# Computed surface energy and mean nearest-neighbour distance for a set of films that contain oxygen

Below we give the surface energy and mean nearest-neighbour distance for 18 films that contain oxygen, as calculated with SevenNet-l3i5 in SevenNet.

```
crystal,crystal structure,film,surface energy (J/m²),mean nearest-neighbour distance (Å)
La2CoCuO6(11-20),R-3,8.2 Å,0.53,1.96
PbAs2O6(11-20),P-31m,5.0 Å,0.42,1.83
Sr2HfSnO6(100),I4/m,11.4 Å,1.11,2.14
GaInO3(0001),R-3,14.1 Å,0.98,2.01
RbO(100),Immm,4.2 Å,0.26,2.08
GeO2(0001),P3_221,5.7 Å,1.55,1.71
Hf2In2O7(010),C2/m,4.5 Å,0.92,2.00
BaTa2O6(100),Pbam,9.1 Å,0.74,2.01
Sr2ScVO6(100),I4/m,5.5 Å,0.70,1.96
TaNO(001),P2_1/c,5.2 Å,1.18,1.93
In2Si2O7(110),C2/m,15.6 Å,0.79,1.73
TiO2(001),rutile,5.9 Å,0.90,1.80
ScGaO3(11-20),R-3,10.4 Å,1.19,1.97
Sr2TiNbO6(100),I4/m,8.5 Å,1.01,2.05
Ca3Cu2Cl2O4(101),I4/mmm,3.8 Å,0.67,2.21
Ga2O3(001),C2/m,16.9 Å,0.99,1.87
MgZn3O4(010),Cm,8.1 Å,1.00,1.95
TiIrO4(010),P2_1/c,6.9 Å,1.27,1.91
```

The largest mean nearest-neighbour distance belongs to Ca3Cu2Cl2O4(101) (2.21 Å) and the smallest mean nearest-neighbour distance to GeO2(0001) (1.71 Å). No systematic connection between mean nearest-neighbour distance and surface energy appears in these data. La2CoCuO6(11-20) and ScGaO3(11-20) show that a similar mean nearest-neighbour distance (1.96 Å, 1.97 Å) does not imply a similar surface energy (0.53 J/m², 1.19 J/m²).